The following values of minimum optical phonon frequency, maximum zone-centre phonon frequency without LO shift and density were calculated for 20 crystals of space group F-43m with MACE-MPA-0, using MACE 0.3.16. The mean atomic mass is not a calculated result but follows from the formula.

```
crystal     min. optical phonon at Γ (cm⁻¹)  max. phonon at Γ, no LO shift (cm⁻¹)  density (g/cm³)  mean atomic mass (u)
MnAgPtPb                                 69                                 131.2           12.636                 141.3
ScVIr6B                                  71                                 683.8           16.593                 140.0
Mn2PdPt                                 133                                 188.2           11.338                 102.8
MnAlAgPt                                 92                                 239.0           10.381                  96.2
MnInAgPd                                100                                 154.5            9.196                  96.0
MnCoAuGe                                 84                                 181.3           10.898                  95.9
MgAg4Sn                                 -39                                 215.8            7.737                  95.7
AlNi2Au                                 113                                 257.2           10.714                  85.3
TiTaNi4                                  57                                 392.1           10.010                  77.3
Hf5GeN8                                  41                                 780.3           10.027                  76.9
GaCoNiCu                                154                                 214.6            8.842                  62.7
CaZrHfPbO6                             -208                                 832.3            7.077                  61.3
BaCaLuAsO6                             -126                                 748.0            6.613                  52.3
Li2GaPd                                 139                                 379.3            5.545                  47.5
BaNaCeAsO6                               13                                 693.5            5.621                  47.1
BaNaZrNbO6                              -65                                 815.5            5.135                  44.0
GeSnO4                                 -149                                 919.8            2.766                  42.6
CaYMg4                                  102                                 289.9            2.310                  37.7
K2MgGeO4                               -168                                 868.1            2.622                  29.9
TiSiO4                                  -58                                1007.8            1.855                  23.3
```

The density is mostly higher where the mean atomic mass is higher, though not in every case. MnInAgPd and AlNi2Au run against this tendency: MnInAgPd has the higher mean atomic mass (96.0 u against 85.3 u), yet its density is lower (9.196 g/cm³ against 10.714 g/cm³). MnInAgPd is the less dense of the two, although its atoms are heavier than those of AlNi2Au. The reason is the volume per atom, which is 17.3 Å³ for MnInAgPd against 13.2 Å³ for AlNi2Au. One more deviation occurs between MgAg4Sn and Hf5GeN8. Despite the higher mean atomic mass of MgAg4Sn (95.7 u, compared with 76.9 u for Hf5GeN8), its density is lower: 7.737 g/cm³ against 10.027 g/cm³. MgAg4Sn is less dense than Hf5GeN8 because its atoms occupy more room (20.5 Å³ against 12.7 Å³). This outweighs its heavier atoms. Of the crystals listed, ScVIr6B has the highest density (16.593 g/cm³) and TiSiO4 the lowest density (1.855 g/cm³). For the 7 crystals that contain oxygen, the mean density is 4.527 g/cm³. For the remaining crystals it is 9.710 g/cm³.

Imaginary phonon frequencies appear in the table as negative values. Their presence means that the structure is not stable in this form. Some of these crystals exist only on paper, and calculations of this type do not tell whether all of them can be made.